Calculated mean nearest-neighbour distance, surface energy and work function for films with (11-20) faces that contain platinum

Listed below are mean nearest-neighbour distance, surface energy and work function of 16 films with (11-20) faces that contain platinum. All values were calculated with PBE using the unnamed code.

```
crystal            crystal structure    film  mean nearest-neighbour distance (Å)  surface energy (J/m²)  work function (eV)
PdPtF6(11-20)                    R-3   5.3 Å                                1.929                   0.56                7.74
CuPt(11-20)                     R-3m   5.5 Å                                2.594                   1.87                5.08
NiPtSi(11-20)                   P3m1   3.9 Å                                2.288                   1.64                4.98
CoPt(11-20)                     R-3m   4.1 Å                                2.504                   2.03                4.97
PtTeSe(11-20)                   P3m1   9.8 Å                                2.528                   0.74                4.96
CoPtSi4(11-20)                  R-3m   5.8 Å                                2.312                   1.37                4.87
CoNiPt(11-20)                   P3m1   5.3 Å                                2.416                   1.98                4.77
FeNi4Pt2(11-20)                 R-3m   5.3 Å                                2.450                   1.95                4.69
Al3NiPt(11-20)                  P3m1   6.2 Å                                2.469                   1.49                4.61
Cu3AgPt(11-20)                   R3m   8.2 Å                                2.530                   1.38                4.47
AuPtSn2(11-20)                 P-3m1   6.4 Å                                2.725                   0.76                4.31
In4AuPt(11-20)                  R-3m   7.0 Å                                2.790                   0.64                4.22
GaHg2PtPb2(11-20)               R-3m   7.1 Å                                2.827                   0.41                4.01
LuScPt2Bi2(11-20)                R3m   7.0 Å                                2.779                   1.00                3.93
SrPtAs(11-20)               P6_3/mmc  10.7 Å                                2.685                   0.84                3.70
Ba2AuPtAs2(11-20)              P-6m2   8.9 Å                                2.742                   0.65                3.37
```

GaHg2PtPb2(11-20) has the largest mean nearest-neighbour distance in the table, 2.827 Å. The smallest belongs to PdPtF6(11-20), with 1.929 Å. A larger work function tends to go with a smaller mean nearest-neighbour distance, with some exceptions. CuPt(11-20) and CoNiPt(11-20) go against this tendency. The work function of CuPt(11-20) is 5.08 eV and that of CoNiPt(11-20) is 4.77 eV, but the mean nearest-neighbour distance of CuPt(11-20), 2.594 Å, is larger than that of CoNiPt(11-20), 2.416 Å. PtTeSe(11-20) and FeNi4Pt2(11-20) are also an exception: PtTeSe(11-20) has the larger work function (4.96 eV against 4.69 eV), yet its mean nearest-neighbour distance is larger (2.528 Å against 2.450 Å).